Calculated volume per atom, density and bulk modulus of crystals that contain iridium

For 16 crystals that contain iridium, we collect here the volume per atom, density and bulk modulus as calculated with PBEsol using VASP.

| crystal | structure | volume per atom (Å³) | density (g/cm³) | bulk modulus (GPa) |
|---|---|---|---|---|
| RhIrO4 | Cmmm | 10.435 | 9.5 | 281 |
| Ga4CuIr | I422 | 15.245 | 9.7 | 130 |
| Ir3Ru3W2 | P-6m2 | 14.072 | 18.4 | 371 |
| YIr | CsCl type | 19.370 | 12.0 | 144 |
| TiZn2Ir | P4/mmm | 14.120 | 10.9 | 173 |
| NiIrGe | P4/nmm | 13.052 | 13.7 | 236 |
| ZnIrRuSn | P4mm | 14.868 | 13.3 | 213 |
| MnIrSb | half-Heusler | 18.272 | 11.2 | 158 |
| Al2RhIr | P4/mmm | 13.260 | 10.9 | 230 |
| RhIr3 | Cu3Au type | 13.922 | 20.3 | 369 |
| AgIr3 | Cu3Au type | 14.620 | 19.4 | 300 |
| TiAlIrRu | F-43m | 13.749 | 11.1 | 247 |
| IrWO5 | Amm2 | 13.050 | 8.3 | 225 |
| CuIr | CsCl type | 12.718 | 16.7 | 270 |
| NbCo2Ir | P4/mmm | 12.650 | 13.2 | 289 |
| CoIrRuW | Pmmm | 13.223 | 16.8 | 345 |

Of all entries, Ir3Ru3W2 shows the highest bulk modulus, 371 GPa, and Ga4CuIr the lowest, 130 GPa. The bulk modulus and the density tend to rise together, with a higher bulk modulus generally accompanied by a higher density. Still, there are departures from the trend, such as RhIrO4 and YIr. Here RhIrO4 has the higher bulk modulus, at 281 GPa against 144 GPa, while its density is lower, at 9.5 g/cm³ against 12.0 g/cm³. Splitting the table helps here: the 3 crystals that contain tungsten average 314 GPa in bulk modulus, the remaining ones 234 GPa.